# Calculated density and maximum zone-centre phonon frequency without LO shift of crystals that contain arsenic

The table lists the density and maximum zone-centre phonon frequency without LO shift of 12 crystals that contain arsenic, all calculated with PBEsol in the unnamed plane-wave code.

```
crystal             density (g/cm³)  max. phonon at Γ, no LO shift (cm⁻¹)
ScGaAs2O8 (P-4)                2.93                                 935.3
Al4CdAs4S (R3m)                3.96                                 446.1
Si3As4 (P31c)                  4.02                                 416.7
CaSiAs2 (I-42d)                3.88                                 410.7
Al3Ga2InAs6 (Pm)               4.60                                 362.8
Al2Ga3Sb4As (Imm2)             4.98                                 338.4
AlIn5Sb4As2 (Cm)               5.46                                 301.4
Mg3Ni3As4 (P-43m)              5.05                                 294.8
TaWMoAs3 (P3m1)               11.69                                 291.8
NbAs (I4_1md)                  8.13                                 271.1
LiAsSe2 (C2/m)                 4.85                                 262.6
InAs (Pa-3)                    6.16                                 214.2
```

As a rule, though not without exceptions, a higher density goes with a lower maximum zone-centre phonon frequency without LO shift in this table. Compare AlIn5Sb4As2 with LiAsSe2: a higher density for AlIn5Sb4As2 (5.46 g/cm³ against 4.85 g/cm³) comes with a higher maximum zone-centre phonon frequency without LO shift (301.4 cm⁻¹ against 262.6 cm⁻¹). Another exception: TaWMoAs3 has a higher density than InAs (11.69 g/cm³ against 6.16 g/cm³), yet its maximum zone-centre phonon frequency without LO shift is higher, 291.8 cm⁻¹ compared with 214.2 cm⁻¹. Of all entries, TaWMoAs3 shows the highest density and ScGaAs2O8 the lowest density.